Density, mean nearest-neighbour distance and formation energy computed for crystals of space group P-3m1

This table contains calculated values of density, mean nearest-neighbour distance and formation energy for 7 crystals of space group P-3m1. The calculations used PBE and were carried out in VASP. The column for mean atomic mass is derived from the composition alone.

| crystal | density (g/cm³) | mean nearest-neighbour distance (Å) | mean atomic mass (u) | formation energy (eV/atom) |
|---|---|---|---|---|
| LiIn2Cu3 | 6.280 | 2.55 | 71.2 | 0.073 |
| CuAuSn2 | 9.627 | 2.72 | 124.5 | −0.120 |
| Al6Co2Ni | 4.120 | 2.45 | 37.6 | −0.347 |
| Zr3HfAl4N8 | 6.601 | 2.14 | 42.0 | −1.151 |
| Hf8Al2C3N3 | 11.435 | 2.36 | 97.5 | −1.176 |
| LaSc2N3 | 5.478 | 2.36 | 45.1 | −1.564 |
| ZrSiO4 | 2.216 | 1.76 | 30.6 | −2.872 |

The largest value of formation energy is found for LiIn2Cu3, the smallest for ZrSiO4. The two values are 0.073 eV/atom and −2.872 eV/atom. Crystals with a higher formation energy mostly have a larger mean nearest-neighbour distance as well. Compare Zr3HfAl4N8 (formation energy −1.151 eV/atom, mean nearest-neighbour distance 2.14 Å) with LaSc2N3 (formation energy −1.564 eV/atom, mean nearest-neighbour distance 2.36 Å). Here the crystal with the higher formation energy has the smaller mean nearest-neighbour distance. Volumes obtained with PBE are usually slightly larger than measured ones. The densities are correspondingly slightly too low.